Table: maximum shift of a host atom and defect formation energy of point defects in crystals that contain aluminium

Here we look at 11 point defects in crystals that contain aluminium. For each one the table gives maximum shift of a host atom and defect formation energy, calculated with PET-OMat-S+D3(BJ) using UPET 0.3.1.

| crystal | crystal structure | defect | max. shift of a host atom (Å) | defect formation energy (eV) |
|---|---|---|---|---|
| GaAlAs2 | C2 | Ga-on-Al antisite (site 1 of 2), cell of 36 atoms | 0.008 | 0.2 |
| Al3BN4 | Cmc2_1 | Cu interstitial, cell of 33 atoms | 0.899 | 5.4 |
| GaAlSb2 | P3m1 | Ga-on-Al antisite (site 3 of 3), cell of 36 atoms | 0.007 | -0.1 |
| Al3Ga3AsP5 | P3m1 | P vacancy (site 3 of 5), cell of 35 atoms | 0.256 | 3.8 |
| AlN | wurtzite | H interstitial, cell of 37 atoms | 0.049 | 2.7 |
| AlGa3P4 | P-43m | P vacancy, cell of 31 atoms | 0.232 | 3.4 |
| Al3Ga2InN6 | Cm | Al vacancy (site 1 of 3), cell of 35 atoms | 0.288 | 9.6 |
| Al2Ga3In3N8 | Cm | Ga vacancy (site 2 of 3), cell of 31 atoms | 0.263 | 7.0 |
| NbAlPb2O6 | Pmm2 | H interstitial, cell of 31 atoms | 0.220 | 0.8 |
| Al3As2P | P3m1 | Li interstitial, cell of 25 atoms | 0.061 | -0.3 |
| LaYAl2O6 | R32 | La vacancy, cell of 39 atoms | 0.092 | 13.0 |

On the whole, a larger maximum shift of a host atom goes with a higher defect formation energy in this table. A few crystals may not follow this. The Cu interstitial in Al3BN4 and the La vacancy in LaYAl2O6 go against this tendency. The Cu interstitial in Al3BN4 has the larger maximum shift of a host atom of the two (0.899 Å and 0.092 Å), but its defect formation energy of 5.4 eV is lower than that of the La vacancy in LaYAl2O6, which is 13.0 eV.

The defects are neutral. Their energies are for atoms exchanged with the pure elements.